Here are 11 crystals of two elements. The columns show Poisson's ratio, longitudinal speed of sound and elastic constant C44. These are calculated values. The method is SevenNet-l3i5, and the program is SevenNet 0.13.0.

| crystal | Poisson's ratio | longitudinal speed of sound (km/s) | C44 (GPa) |
|---|---|---|---|
| MgTe (wurtzite) | 0.3451 | 3.5 | 10.39 |
| Li11Co2 (I-43m) | 0.2469 | 5.3 | 13.14 |
| Mg2Pt (P6_222) | 0.3802 | 3.8 | 13.70 |
| Co12W (Im-3) | 0.4293 | 5.0 | 16.49 |
| SrS (rock salt) | 0.2671 | 4.8 | 20.67 |
| ZrH2 (I4/mmm) | 0.4391 | 5.4 | 23.27 |
| BeSe (zinc blende) | 0.2733 | 5.7 | 55.22 |
| Pd4W (I4/m) | 0.3745 | 4.5 | 72.30 |
| TiPd7 (Fm-3m) | 0.3612 | 5.0 | 85.82 |
| MgO (rock salt) | 0.2032 | 8.8 | 115.63 |
| AlN (zinc blende) | 0.2686 | 10.5 | 170.77 |

Compare the elastic constant C44 with the longitudinal speed of sound. Crystals with a higher elastic constant C44 mostly have a higher longitudinal speed of sound too. This is a tendency, not a rule. Pd4W and Li11Co2 break this trend. Pd4W has the higher elastic constant C44 of the two, 72.30 GPa against 13.14 GPa. Yet its longitudinal speed of sound is lower: 4.5 km/s against 5.3 km/s. AlN has the highest elastic constant C44 in the table, at 170.77 GPa. MgTe has the lowest, at 10.39 GPa.